**Calculated work function and density of states near the Fermi level of films that contain lead**

This page gives calculated work function and density of states near the Fermi level for 7 films that contain lead. The calculations were done in VASP at the PBE level.

<table>
<tr><th>crystal</th><th>crystal structure</th><th>film</th><th>work function (eV)</th><th>DOS within 0.2 eV of the Fermi level (states/eV per atom)</th></tr>
<tr><td>Si4Ge5Pb(100)</td><td>I-4m2</td><td>4.1 Å</td><td>4.2</td><td>0.36</td></tr>
<tr><td>In3Pb2Te5(110)</td><td>–</td><td>11 Å, Pb at the surface</td><td>4.0</td><td>0.38</td></tr>
<tr><td>GaHg2PtPb2(11-20)</td><td>R-3m</td><td>9.5 Å</td><td>4.1</td><td>0.42</td></tr>
<tr><td>Pt2Ge3Pb(100)</td><td>–</td><td>12 Å, Pb at the surface</td><td>4.1</td><td>0.53</td></tr>
<tr><td>Mg4CdPb(110)</td><td>–</td><td>10 Å, Cd at the surface</td><td>3.8</td><td>0.54</td></tr>
<tr><td>YPb3(111)</td><td>Cu3Au type</td><td>14.1 Å</td><td>3.7</td><td>0.64</td></tr>
<tr><td>PtRhPb4(110)</td><td>Cmme</td><td>5.1 Å</td><td>3.9</td><td>0.69</td></tr>
</table>

There is a rough trend that the density of states near the Fermi level is lower where the work function is larger. Pt2Ge3Pb(100) and In3Pb2Te5(110) do not follow this. The work function of Pt2Ge3Pb(100) is larger (4.1 eV versus 4.0 eV), but its density of states near the Fermi level of 0.53 states/eV per atom is higher than the 0.38 states/eV per atom of In3Pb2Te5(110). Of all crystals in the table, Si4Ge5Pb(100) has the largest work function (4.2 eV) and YPb3(111) the smallest work function (3.7 eV).